Calculated volume per atom and formation energy of crystals of space group Cc

This table collects 14 crystals of space group Cc together with their volume per atom and formation energy. The values come from calculations with PET-MAD-S 1.6, run in UPET.

\begin{tabular}{lrr}
\hline
crystal & volume per atom (Å³) & formation energy (eV/atom) \\
\hline
MgZn3Hg2Se6 & 25.438 & -0.7550 \\
BiSbTe3 & 35.425 & -0.1092 \\
InAuS3 & 24.169 & -0.3740 \\
Ga3Sb2As & 26.728 & -0.2928 \\
GaAl3N4 & 10.659 & -1.4055 \\
Ga2BSb3 & 24.677 & 0.0092 \\
PdPtSi2 & 14.912 & -0.6178 \\
LiPSe2 & 21.913 & -0.5935 \\
Cu3I2Br & 25.623 & -0.3441 \\
Si2GeN4 & 10.080 & -0.8451 \\
Si5GeP8 & 20.902 & -0.0041 \\
ZrTi3Si4 & 15.588 & -0.8247 \\
GaIn2AsP2 & 24.591 & -0.4009 \\
Cu2GeS3 & 18.285 & -0.4357 \\
\hline
\end{tabular}

- Of all the crystals in the table, BiSbTe3 has the largest volume per atom, 35.425 Å³, and Si2GeN4 has the smallest, 10.080 Å³.
- Crystals with a larger volume per atom mostly have a higher formation energy as well.
- MgZn3Hg2Se6 and Si5GeP8 go against this. With 25.438 Å³, MgZn3Hg2Se6 has the larger volume per atom (for Si5GeP8 it is 20.902 Å³), but the formation energy of MgZn3Hg2Se6, -0.7550 eV/atom, is lower than that of Si5GeP8, -0.0041 eV/atom.